Crystals of space group R3m: elastic constant C44, maximum zone-centre phonon frequency without LO shift, elastic constant C12 and elastic constant C33

Here we list 13 crystals of space group R3m together with their elastic constant C44, maximum zone-centre phonon frequency without LO shift, elastic constant C12 and elastic constant C33. The values are results of PET-OMAD-S calculations that we run in UPET.

| crystal | C44 (GPa) | max. phonon at Γ, no LO shift (cm⁻¹) | C12 (GPa) | C33 (GPa) |
|---|---|---|---|---|
| Ge5Te4Se | 15.12 | 213.39 | 62 | 24 |
| Cd2Pb3Te2S3 | 27.60 | 226.04 | 45 | 76 |
| Mg3Hg4Se5S2 | 11.60 | 345.77 | 41 | 79 |
| ZnSiBiAs | 15.47 | 404.62 | 41 | 81 |
| AlGa3Sb4 | 23.73 | 317.42 | 30 | 97 |
| In5As3P2 | 23.06 | 318.95 | 39 | 107 |
| Si5Ge3Sn2 | 27.66 | 460.85 | 43 | 121 |
| CdSnAsN | 13.88 | 404.99 | 86 | 127 |
| Si5Sn2 | 29.44 | 465.39 | 46 | 129 |
| Al2Ga5As4P3 | 34.76 | 429.97 | 45 | 140 |
| Si7Ge3 | 41.80 | 490.61 | 51 | 158 |
| TiRuCN | 33.40 | 691.24 | 205 | 358 |
| Sc3GaInN5 | 79.61 | 655.34 | 130 | 370 |

- The table shows a tendency for maximum zone-centre phonon frequency without LO shift and elastic constant C33 to rise together.
- The tendency does not hold for Mg3Hg4Se5S2 and AlGa3Sb4. With 345.77 cm⁻¹ against 317.42 cm⁻¹, Mg3Hg4Se5S2 has the higher maximum zone-centre phonon frequency without LO shift, yet its elastic constant C33 (79 GPa) is lower than that of AlGa3Sb4 (97 GPa).
- Of all crystals in the table, TiRuCN has the highest maximum zone-centre phonon frequency without LO shift (691.24 cm⁻¹) and Ge5Te4Se the lowest (213.39 cm⁻¹).
- Averaging the maximum zone-centre phonon frequency without LO shift gives 583.86 cm⁻¹ over the 3 crystals that contain nitrogen and 367.30 cm⁻¹ over the others.

These results say nothing about whether every crystal here can actually be made. Some exist only on paper.